For 8 films with (110) faces, the density of states near the Fermi level, work function and mean nearest-neighbour distance were calculated with PBEsol using the unnamed code. The results are tabulated below.

```
crystal,crystal structure,film,DOS within 0.2 eV of the Fermi level (states/eV per atom),work function (eV),mean nearest-neighbour distance (Å)
Li(110),bcc,9.7 Å,0.51,3.3,2.900
SrZn2Ag(110),P4/mmm,9.7 Å,0.56,3.0,2.789
Ti2FeRu(110),–,"8 Å, Ru at the surface",0.74,4.8,2.524
VRu(110),CsCl type,12.6 Å,1.33,4.7,2.517
W6Mo(110),C2/m,4.3 Å,0.96,4.6,2.493
V(110),bcc,12.6 Å,1.62,4.9,2.492
Zn2NiCu(110),Pmmm,10.4 Å,0.44,4.8,2.489
Co2Ir7Ru5Si14(110),–,"15 Å, Co at the surface",0.50,4.9,2.439
```

For the 3 entries that contain ruthenium, the mean work function came to 4.8 eV. For the others it came to 4.1 eV. Where the mean nearest-neighbour distance was larger, the work function was usually smaller. An exception appeared between Ti2FeRu(110) and W6Mo(110). The mean nearest-neighbour distance was 2.524 Å for Ti2FeRu(110) and 2.493 Å for W6Mo(110), but the work function was 4.8 eV and 4.6 eV, so the work function of Ti2FeRu(110) was larger.